Using VASP with PBE, the density of states at the Fermi level and formation energy were calculated for 10 crystals that contain platinum, and the results are gathered in the table.

```
crystal             DOS at the Fermi level (states/eV per atom)  formation energy (eV/atom)
Pt4C (Pm-3m)                                               1.05                      0.4550
Fe3Pt2 (Immm)                                              0.91                     -0.1560
PtBi4 (P4/nbm)                                             0.46                     -0.1125
PdPtIr2Si4 (Pm)                                            0.14                     -0.6945
Cu5Pt (C2/m)                                               0.35                     -0.0863
MnFe4Pd2Pt (Pmmm)                                          0.83                     -0.0114
LuZrAu3Pt (Cm)                                             0.37                     -0.8798
Cd4Pt3 (C2/m)                                              0.42                     -0.1940
Fe3Co2Pt (Cmmm)                                            0.99                     -0.0487
Au3PtSn2Bi2 (P3m1)                                         0.44                     -0.1855
```

At one end of the range sits Pt4C, with a density of states at the Fermi level of 1.05 states/eV per atom. At the other end is PdPtIr2Si4, with 0.14 states/eV per atom. There is a general trend for the density of states at the Fermi level to be higher where the formation energy is higher. Still, there are departures from the trend, such as Cu5Pt and Au3PtSn2Bi2. Here Cu5Pt has the higher formation energy, at -0.0863 eV/atom against -0.1855 eV/atom, while its density of states at the Fermi level is lower, at 0.35 states/eV per atom against 0.44 states/eV per atom. The 3 crystals that contain iron have a mean density of states at the Fermi level of 0.91 states/eV per atom, compared with 0.46 states/eV per atom for the rest.